### Films with (010) faces: net spin moment per atom, density of states near the Fermi level, surface energy and work function

For 6 films with (010) faces I computed the net spin moment per atom, density of states near the Fermi level, surface energy and work function using PBEsol as implemented in VASP. The values are collected below.

<table>
<tr><th>crystal</th><th>crystal structure</th><th>film</th><th>net moment per atom (μB)</th><th>DOS within 0.2 eV of the Fermi level (states/eV per atom)</th><th>surface energy (J/m²)</th><th>work function (eV)</th></tr>
<tr><td>FeCo(010)</td><td>P2_1/m</td><td>7.9 Å</td><td>2.22</td><td>1.01</td><td>2.7</td><td>4.95</td></tr>
<tr><td>Fe4Ni(010)</td><td>Fmmm</td><td>7.8 Å</td><td>2.14</td><td>1.06</td><td>2.7</td><td>4.93</td></tr>
<tr><td>CrSb2(010)</td><td>Pnnm</td><td>16.9 Å</td><td>0.88</td><td>0.75</td><td>1.1</td><td>4.60</td></tr>
<tr><td>Ni2Pd(010)</td><td>Immm</td><td>5.3 Å</td><td>0.61</td><td>1.61</td><td>2.3</td><td>4.94</td></tr>
<tr><td>HfVO4(010)</td><td>Cmmm</td><td>6.6 Å</td><td>0.17</td><td>0.30</td><td>0.6</td><td>5.06</td></tr>
<tr><td>V2CoSe4(010)</td><td>C2/m</td><td>5.0 Å</td><td>0.14</td><td>0.57</td><td>0.7</td><td>4.99</td></tr>
</table>

As a rule, a higher surface energy goes with a larger net spin moment per atom in this table. Ni2Pd(010) does not fit this: its surface energy is higher than that of CrSb2(010) (2.3 J/m² against 1.1 J/m²), yet its net spin moment per atom is smaller (0.61 μB against 0.88 μB).